Maximum zone-centre phonon frequency without LO shift, minimum optical phonon frequency, volume per atom and density of crystals that contain titanium from calculation

The table below lists 6 crystals that contain titanium together with their maximum zone-centre phonon frequency without LO shift, minimum optical phonon frequency, volume per atom and density, all of which were calculated with vdW-DF-cx in VASP 6.6.1.

```
crystal	max. phonon at Γ, no LO shift (cm⁻¹)	min. optical phonon at Γ (cm⁻¹)	volume per atom (Å³)	density (g/cm³)
Ti3Sn (Cu3Au type)	246.0	164.7	17.4	6.245
Ti3Au (Cu3Au type)	266.5	148.4	16.3	8.684
Ti3Cu (Cu3Au type)	272.0	148.4	15.1	5.684
TiCu (P4/mmm)	247.5	200.9	13.8	6.724
TiGeO3 (cubic perovskite)	580.6	-234.9	11.4	4.904
TiB2 (P6/mmm)	888.1	519.3	8.5	4.535
```

Crystals with a higher density tend to have a lower maximum zone-centre phonon frequency without LO shift, although this is a tendency rather than a strict rule. A counterexample is provided by Ti3Au, whose density of 8.684 g/cm³ is higher than the 6.245 g/cm³ of Ti3Sn, while its maximum zone-centre phonon frequency without LO shift (266.5 cm⁻¹) is nevertheless higher than the 246.0 cm⁻¹ of Ti3Sn. The two ends of the table in density are Ti3Au, with 8.684 g/cm³, and TiB2, with 4.535 g/cm³, the former having the highest density and the latter the lowest density.

Negative entries in this table of phonon frequencies stand for imaginary frequencies, and their presence shows that the structure is not stable in this form.